For 19 crystals of space group Cmmm, the volume per atom and density were calculated with PBE using VASP, and the results are collected below. The column for the mean atomic mass is taken from the formula rather than from the calculations.

| crystal | volume per atom (Å³) | mean atomic mass (u) | density (g/cm³) |
|---|---|---|---|
| TiTa7 | 18.1 | 164.3 | 15.05 |
| Be3Te2Se | 18.5 | 60.2 | 5.41 |
| GeSn5 | 26.6 | 111.0 | 6.94 |
| ZnSe7 | 22.4 | 77.3 | 5.74 |
| TaW2N4 | 11.0 | 86.4 | 13.00 |
| In3P | 24.4 | 93.9 | 6.39 |
| RbGe4 | 28.2 | 75.2 | 4.43 |
| Na2Ru | 20.9 | 49.0 | 3.90 |
| Nd4O | 28.7 | 118.6 | 6.86 |
| TeO5 | 15.5 | 34.6 | 3.71 |
| WSi3C2 | 11.2 | 48.7 | 7.19 |
| Si2Sn | 22.2 | 58.3 | 4.35 |
| NaWSe3 | 21.5 | 88.7 | 6.85 |
| Hg | 39.2 | 200.6 | 8.50 |
| GaB8 | 10.8 | 17.4 | 2.67 |
| Sn3TeS2 | 31.1 | 91.3 | 4.88 |
| BaCd3Se4 | 33.4 | 98.8 | 4.91 |
| ScAs6 | 21.2 | 70.6 | 5.54 |
| NaRh | 16.6 | 62.9 | 6.29 |

As a rule, the mean atomic mass and the density go up together here, though not in every case. Sn3TeS2 does not fit this tendency. Its mean atomic mass is higher than that of WSi3C2 (91.3 u against 48.7 u), yet its density is lower (4.88 g/cm³ against 7.19 g/cm³). Why is Sn3TeS2 less dense than WSi3C2 when its atoms are heavier? Its volume per atom is larger, 31.1 Å³ against 11.2 Å³. Density equals mean atomic mass divided by volume per atom, so the extra room is enough to give Sn3TeS2 the lower value.

The volumes here come from PBE, which usually makes them slightly too large and the densities slightly too small.